Maximum shift of a host atom, defect formation energy and maximum gap near the Fermi level of tellurium vacancies in crystals that contain selenium

We now look at 7 tellurium vacancies in crystals that contain selenium. Their maximum shift of a host atom, defect formation energy and maximum gap near the Fermi level, as given below, come from PBE+D3(BJ) calculations carried out in the unnamed code.

| crystal | crystal structure | defect | max. shift of a host atom (Å) | defect formation energy (eV) | max. gap near the Fermi level (eV) |
|---|---|---|---|---|---|
| In2TeSe | Cm | Te vacancy (site 1 of 4), cell of 31 atoms | 0.94 | 1.52 | 0.62 |
| Bi2Sb4Te7Se2 | Cm | Te vacancy (site 2 of 7), cell of 29 atoms | 0.49 | 1.62 | 0.32 |
| In4Te2SeS | P3m1 | Te vacancy (site 1 of 2), cell of 31 atoms | 0.37 | 1.77 | 0.29 |
| In4TeSeS2 | P3m1 | Te vacancy, −1.5% biaxial strain in the (0001) plane, cell of 31 atoms | 0.36 | 1.04 | 0.53 |
| BiSb5Te6Se3 | Cm | Te vacancy (site 5 of 6), cell of 44 atoms | 0.32 | 1.69 | 0.24 |
| Ga3InTe2Se2 | P3m1 | Te vacancy (site 1 of 2), cell of 31 atoms | 0.23 | 2.49 | 0.26 |
| BiSb3Te5Se | Cm | Te vacancy (site 3 of 5), cell of 29 atoms | 0.17 | 1.57 | 0.21 |

Crystals with a larger maximum gap near the Fermi level mostly have a larger maximum shift of a host atom as well, although this is a tendency rather than a strict rule. An exception appears with the Te vacancy in In4TeSeS2 and the Te vacancy in Bi2Sb4Te7Se2. The maximum shift of a host atom of the Te vacancy in In4TeSeS2 is smaller (0.36 Å, against 0.49 Å for the Te vacancy in Bi2Sb4Te7Se2), even though the Te vacancy in In4TeSeS2 has the larger maximum gap near the Fermi level (0.53 eV, against 0.32 eV). For the maximum gap near the Fermi level, the two extremes are the Te vacancy in In2TeSe, at 0.62 eV, and the Te vacancy in BiSb3Te5Se, at 0.21 eV. For the 4 crystals that contain indium, the mean maximum gap near the Fermi level comes to 0.42 eV. The remaining crystals average 0.26 eV.

All defects considered here are neutral. Their energies are given for atoms exchanged with the pure elements.